Crystals that contain lead: calculated shear modulus and longitudinal speed of sound

Calculations with PBEsol in the unnamed plane-wave code have given us the shear modulus and longitudinal speed of sound of 7 crystals that contain lead, which are set out in the table below.

| crystal | structure | shear modulus (GPa) | longitudinal speed of sound (km/s) |
|---|---|---|---|
| CsPbI3 | cubic perovskite | 7.4 | 2.4 |
| YPb3 | Cu3Au type | 12.3 | 2.6 |
| Sn9Pb3O16 | C222 | 14.3 | 3.2 |
| ZnPdRuPb | P4mm | 42.5 | 4.1 |
| Cd3PbS4 | Pm-3m | 33.0 | 4.2 |
| Ba4PbO5 | I4/m | 37.9 | 4.4 |
| SrTi2PbO6 | P4/mmm | 107.9 | 7.0 |

The highest longitudinal speed of sound in the table belongs to SrTi2PbO6 (7.0 km/s), and the lowest to CsPbI3 (2.4 km/s). Looking across the table, the longitudinal speed of sound and the shear modulus mostly move together, so that a higher longitudinal speed of sound usually comes with a higher shear modulus. This tendency does not hold everywhere. Cd3PbS4 has a higher longitudinal speed of sound than ZnPdRuPb (4.2 km/s against 4.1 km/s), yet its shear modulus of 33.0 GPa is lower than the 42.5 GPa of ZnPdRuPb. If we group together the 3 crystals that contain oxygen, their mean longitudinal speed of sound comes to 4.9 km/s, while the other crystals average 3.3 km/s.